Crystals that contain rhodium and their volume per atom and density

We calculated the volume per atom and density of 11 crystals that contain rhodium with MACE-MPA-0. The runs were done in MACE. The table shows the results. The mean atomic mass comes from the formula, not from the calculations.

<table>
<tr><th>crystal</th><th>mean atomic mass (u)</th><th>volume per atom (Å³)</th><th>density (g/cm³)</th></tr>
<tr><td>LaInRh2Bi (I4mm)</td><td>133.71</td><td>23.487</td><td>9.45</td></tr>
<tr><td>PtRhRu2 (P3m1)</td><td>125.03</td><td>14.347</td><td>14.47</td></tr>
<tr><td>MnCd2Rh (Heusler)</td><td>95.67</td><td>17.276</td><td>9.20</td></tr>
<tr><td>LiCuRhBi (F-43m)</td><td>95.59</td><td>16.314</td><td>9.73</td></tr>
<tr><td>LaRhGe3 (I4mm)</td><td>91.94</td><td>20.262</td><td>7.53</td></tr>
<tr><td>VRh3 (P6_3/mmc)</td><td>89.92</td><td>13.780</td><td>10.84</td></tr>
<tr><td>Ba3RhSbO7 (I4mm)</td><td>62.39</td><td>15.800</td><td>6.56</td></tr>
<tr><td>LaRhO3 (R-3c)</td><td>57.96</td><td>12.802</td><td>7.52</td></tr>
<tr><td>CoNiRh4S8 (F-43m)</td><td>56.12</td><td>16.256</td><td>5.73</td></tr>
<tr><td>CdRh2O4 (spinel)</td><td>54.60</td><td>12.643</td><td>7.17</td></tr>
<tr><td>RhO2 (fluorite)</td><td>44.97</td><td>9.615</td><td>7.77</td></tr>
</table>

Crystals with a higher mean atomic mass mostly have a larger volume per atom. Compare PtRhRu2 and LaRhGe3. PtRhRu2 has a higher mean atomic mass, 125.03 u against 91.94 u. Yet its volume per atom is smaller, 14.347 Å³ against 20.262 Å³. Split the table into the 4 crystals that contain oxygen and the rest. The mean volume per atom is 12.715 Å³ for the first group and 17.389 Å³ for the second.